Using LDA calculations run in GPAW, the work function and mean nearest-neighbour distance were determined for 10 sheets that contain selenium. The results are shown below.

\begin{tabular}{lrrr}
\hline
crystal & form & work function (eV) & mean nearest-neighbour distance (Å) \\
\hline
NbBiSe4 & single layer & 5.71 & 2.6077 \\
HfSnSe2S2 & single layer & 6.02 & 2.5717 \\
TaSe2 & 3 layers & 5.68 & 2.5667 \\
Zr2TiSe6 & single layer & 5.48 & 2.5652 \\
Zr2VSe6 & single layer & 5.60 & 2.5322 \\
Hf3TaSe5S3 & single layer & 5.32 & 2.5264 \\
TiSe2 & parallel, Se over Ti & 5.55 & 2.5123 \\
Nb4TeSe4S3 & single layer & 5.14 & 2.5055 \\
Ti2TeSe2S & single layer & 5.37 & 2.4908 \\
MoSeS & single layer & 5.51 & 2.4186 \\
\hline
\end{tabular}

The two ends of the range in mean nearest-neighbour distance are marked by NbBiSe4, with 2.6077 Å, and by MoSeS, with 2.4186 Å. In these crystals, a larger work function generally goes along with a larger mean nearest-neighbour distance. Comparing MoSeS with Hf3TaSe5S3 shows a departure from the tendency: MoSeS has the larger work function (5.51 eV versus 5.32 eV) but the smaller mean nearest-neighbour distance (2.4186 Å versus 2.5264 Å). Likewise, TiSe2 does not follow the tendency when set beside Zr2TiSe6. Its work function of 5.55 eV is larger than the 5.48 eV of Zr2TiSe6, while its mean nearest-neighbour distance, at 2.5123 Å, is smaller than the 2.5652 Å of Zr2TiSe6.